## Crystals of space group Cm that contain bismuth: lattice parameter a, band gap and formation energy

For 9 crystals of space group Cm that contain bismuth, we calculated the lattice parameter a, band gap and formation energy with PBE+D3, running CP2K 2026.2. Here is what came out.

```
crystal	a (Å)	band gap (eV)	formation energy (eV/atom)
BaSr3Hg2Bi4	15.9345	0.0	-0.6743
Bi3SbTe3Se2S	19.8054	0.3	-0.2611
Bi3SbTe3S3	19.6824	0.5	-0.2563
Ba3SrHg2Bi4	16.2864	0.0	-0.7087
BiSbS3	14.7198	0.5	-0.3177
Bi6Te4Se3S2	22.1603	0.2	-0.2983
BiSb3S6	18.3475	0.3	-0.3148
Bi3SbTe3Se3	19.9563	0.3	-0.2677
Bi4TeSe2S3	19.2675	0.5	-0.3533
```

The lattice parameter a is largest for Bi6Te4Se3S2 and smallest for BiSbS3, with values of 22.1603 Å and 14.7198 Å. On the whole, the lattice parameter a follows the formation energy upward, although some crystals may not fit the trend. The trend does not hold for Bi3SbTe3S3 compared with Bi6Te4Se3S2. With -0.2563 eV/atom against -0.2983 eV/atom, Bi3SbTe3S3 has the higher formation energy, but its lattice parameter a of 19.6824 Å is smaller than that of Bi6Te4Se3S2, which is 22.1603 Å. Likewise, BiSbS3 has a higher formation energy than Ba3SrHg2Bi4 (-0.3177 eV/atom and -0.7087 eV/atom), while its lattice parameter a is smaller, with 14.7198 Å for BiSbS3 and 16.2864 Å for Ba3SrHg2Bi4. For the 5 crystals that contain tellurium, the lattice parameter a comes to 20.1744 Å on average, against 16.3221 Å for the remaining ones.